This table collects calculated values of volume per atom and density for 17 crystals of space group P4mm. The calculations used PBE as implemented in the unnamed plane-wave code. No calculation enters the mean atomic mass. It is derived from the formula of each crystal.

```
crystal     mean atomic mass (u)  volume per atom (Å³)  density (g/cm³)
HfW2Te2                   160.27                 23.82            11.17
Hg3SI                     152.15                 39.54             6.39
AlW3Mo                    134.89                 17.48            12.82
MnW2BiN                   129.12                 16.45            13.03
CaTiOs2Br2                104.70                 25.16             6.91
InCd3O                     93.61                 29.64             5.24
SbTe2O3                    70.83                 18.88             6.23
Sc2GaBiO2                  66.77                 17.41             6.37
Sc2GeSe                    60.38                 21.10             4.75
Y3Si2F                     56.98                 22.42             4.22
ZrInF3                     52.61                 22.62             3.86
Zr2Zn2N3                   50.75                 16.41             5.13
Mn2Al2Cu                   45.48                 15.59             4.84
LaAl2N3                    39.15                 17.15             3.79
TiAl3                      32.20                 15.73             3.40
Sc3BN2                     28.95                 16.71             2.88
Mo2H5                      28.13                 15.20             3.08
```

- The density ranges from 2.88 g/cm³ for Sc3BN2 to 13.03 g/cm³ for MnW2BiN.
- Crystals with a higher density tend to have a higher mean atomic mass as well.
- One exception is MnW2BiN. Its density of 13.03 g/cm³ exceeds the 11.17 g/cm³ of HfW2Te2, but its mean atomic mass (129.12 u) is lower than that of HfW2Te2 (160.27 u).
- The lower density of HfW2Te2 compared with MnW2BiN comes from the room its atoms occupy. Its volume per atom is 23.82 Å³, against 16.45 Å³ for MnW2BiN. This outweighs the heavier atoms of HfW2Te2.
- A further exception appears when Sc2GaBiO2 is compared with InCd3O. Here Sc2GaBiO2 shows the higher density (6.37 g/cm³ against 5.24 g/cm³). Yet its mean atomic mass of 66.77 u is lower than the 93.61 u found for InCd3O.
- Heavier atoms would by themselves make InCd3O denser than Sc2GaBiO2. The atoms of InCd3O, however, take up more space. The volume per atom is 29.64 Å³ for InCd3O and 17.41 Å³ for Sc2GaBiO2. This is why InCd3O is the less dense crystal.
- For the 3 crystals that contain tungsten, the mean density is 12.34 g/cm³. It is 4.79 g/cm³ for all other crystals.
- Similar densities need not mean similar mean atomic masses. For Hg3SI and Sc2GaBiO2 the density is 6.39 g/cm³ and 6.37 g/cm³, while the mean atomic mass is 152.15 u and 66.77 u.

With PBE, volumes tend to come out slightly too large. Densities accordingly come out slightly too low.